The following 13 phosphorus-doped crystals that contain nitrogen were calculated with r2SCAN in the unnamed code, and the table reports their gap between filled and empty levels, change in volume per atom and distance to the site's neighbours.

```
crystal,crystal structure,defect,gap between filled and empty levels (eV),change in volume (%),mean distance to neighbours (Å)
InAlN2,Cm,"P-doped, cell of 32 atoms",0.51,3.9,2.3167
CuBC4N4,P-43m,"P-doped, cell of 40 atoms",2.82,2.7,1.5362
Al3GaIn2N6,P3m1,"P-doped, cell of 36 atoms",1.53,3.8,2.2717
AlN,zinc blende,"P-doped, cell of 54 atoms",2.83,2.9,2.1685
BaHfN2,P4/nmm,"P-doped, cell of 32 atoms",1.49,3.5,2.4233
Ag3SeNO3,R3c,"P-doped, cell of 32 atoms",0.00,-2.5,1.5758
ZrZnN2,P3m1,"P-doped, cell of 36 atoms",2.13,2.7,2.4720
Zr2SN2,P6_3/mmc,"P-doped, cell of 40 atoms",0.00,0.2,2.9914
BaCuN,C2/c,"P-doped, cell of 36 atoms",0.00,3.4,2.1309
Mg3N2,P6_3/mmc,"P-doped, cell of 70 atoms",1.94,2.0,2.4709
ScGa5N6,R3,"P-doped, cell of 24 atoms",2.09,5.5,2.2532
GaN,zinc blende,"P-doped, cell of 54 atoms",1.73,2.5,2.1881
Mg2AsN3,Cmc2_1,"P-doped, cell of 48 atoms",2.76,2.7,2.1484
```

Comparing the distance to the site's neighbours with the gap between filled and empty levels across the table reveals no consistent pattern. P-doped BaCuN and P-doped Mg2AsN3 have nearly the same distance to the site's neighbours (2.1309 Å and 2.1484 Å) but clearly different gaps between filled and empty levels (0.00 eV and 2.76 eV).